## Crystals of space group Cmcm that contain oxygen: mean nearest-neighbour distance and density

This log entry collects the mean nearest-neighbour distance and density of 12 crystals of space group Cmcm that contain oxygen, calculated at the PET-OMat-S level in UPET 0.3.1. The column for mean atomic mass is fixed by each formula and was not calculated. Calculations of this type leave open whether all these crystals can be made, and a number of them exist only on paper.

```
crystal     mean atomic mass (u)  mean nearest-neighbour distance (Å)  density (g/cm³)
SrLaFeO4                   49.48                                2.141              5.9
Y2HfO5                     54.54                                2.120              5.8
Hf3N2O3                    76.44                                2.093              9.0
CaIrO3                     56.06                                2.089              8.0
SrLi2Nb2O7                 33.28                                2.030              4.5
TiFeO3                     30.34                                2.010              4.9
Fe2OF3                     30.78                                2.006              4.2
Na2SO4                     20.29                                1.742              2.6
NiSO4                      25.79                                1.576              3.9
LiH2IO                     30.37                                1.540              3.2
LiH2BrO                    20.97                                1.482              2.7
LiH2ClO                    12.08                                1.440              1.8
```

Sorting by density roughly sorts by mean nearest-neighbour distance as well, with a higher density usually meaning a larger mean nearest-neighbour distance. Not every pair follows the tendency. The density of Hf3N2O3 is higher than that of SrLaFeO4 (9.0 g/cm³ versus 5.9 g/cm³), while its mean nearest-neighbour distance of 2.093 Å is smaller than the 2.141 Å of SrLaFeO4. Down one group of the periodic table: LiH2ClO 1.440 Å, LiH2BrO 1.482 Å, LiH2IO 1.540 Å. The mean nearest-neighbour distance goes up with each step. SrLaFeO4 has the largest mean nearest-neighbour distance of the set, 2.141 Å, while the smallest mean nearest-neighbour distance is that of LiH2ClO, 1.440 Å.